We calculated the shear modulus, effective electron mass and transverse speed of sound of 19 crystals that contain carbon with PBEsol in GPAW 26.7.0. The results are collected in the table below. Only the mean atomic mass does not come from the calculations. It is computed from the formula.

| crystal | shear modulus (GPa) | electron mass (mₑ) | mean atomic mass (u) | transverse speed of sound (km/s) |
|---|---|---|---|---|
| Li4AlGa3C4 (P-43m) | 125.30 | 0.4 | 26 | 5.4 |
| SiC (zinc blende) | 185.35 | 0.3 | 20 | 7.6 |
| Ge2PbC3 (P3m1) | 104.33 | 0.1 | 65 | 3.7 |
| TiC (zinc blende) | 33.64 | 0.5 | 30 | 3.0 |
| Si7SnC8 (F-43m) | 161.94 | 0.4 | 26 | 6.5 |
| VInC2 (R3m) | 46.93 | 0.7 | 47 | 2.8 |
| CdCS3 (R-3c) | 18.99 | 0.5 | 44 | 2.2 |
| Ga4SeC2S (I-4) | 60.18 | 0.3 | 52 | 3.4 |
| Li4Al3GaC4 (P-43m) | 131.46 | 0.4 | 19 | 6.5 |
| Si3GeC2 (Cmc2_1) | 114.74 | 0.3 | 30 | 5.5 |
| GeC (wurtzite) | 151.25 | 0.3 | 42 | 5.1 |
| VGaC2 (R3m) | 58.02 | 0.6 | 36 | 3.4 |
| LiGaC (half-Heusler) | 122.44 | 0.3 | 30 | 5.1 |
| SiC (wurtzite) | 182.82 | 0.4 | 20 | 7.6 |
| ZrGeC2 (P3m1) | 54.45 | 0.5 | 47 | 3.1 |
| Ge3C5 (P-43m) | 179.83 | 0.3 | 35 | 5.6 |
| MgGeCS (Pmm2) | 41.36 | 0.4 | 35 | 3.4 |
| In4SeC2S (I-4) | 36.62 | 0.1 | 74 | 2.5 |
| CdSiCS (P3m1) | 63.82 | 0.3 | 46 | 3.6 |

Split the table in two groups. The 5 crystals that contain silicon have a mean transverse speed of sound of 6.2 km/s, and all others have a mean of 3.9 km/s. As a rule of thumb for this table, the higher the shear modulus, the higher the transverse speed of sound. Not every pair of crystals follows it. GeC and Si3GeC2 do not follow this tendency. GeC has the higher shear modulus (151.25 GPa against 114.74 GPa), but its transverse speed of sound is lower (5.1 km/s against 5.5 km/s).